Listed below are density of states near the Fermi level and work function of 9 sheets that contain tellurium. All values were calculated with r2SCAN using VASP 6.6.1. Structures come from an earlier relaxation with PBEsol.

```
crystal,DOS within 0.2 eV of the Fermi level (states/eV per atom),work function (eV)
CrTe2,0.393,5.433
NbMoTe4,0.627,5.090
SnTe5,0.360,5.053
NbWTe4,0.572,5.042
GaSbTe2Se,0.316,4.976
Cd2TeSe,0.179,4.706
Hf4Te4SeS3,0.132,4.662
TaCrTe4,0.219,4.605
WTe2,0.140,4.481
```

A higher density of states near the Fermi level tends to go with a larger work function, though not without exceptions. NbMoTe4 and CrTe2 go against this tendency. The density of states near the Fermi level of NbMoTe4 is 0.627 states/eV per atom and that of CrTe2 is 0.393 states/eV per atom, but the work function of NbMoTe4, 5.090 eV, is smaller than that of CrTe2, 5.433 eV. The density of states near the Fermi level is highest for NbMoTe4 and lowest for Hf4Te4SeS3. Split by whether they contain selenium, the crystals give mean densities of states near the Fermi level of 0.209 states/eV per atom for the 3 that do and 0.385 states/eV per atom for the others.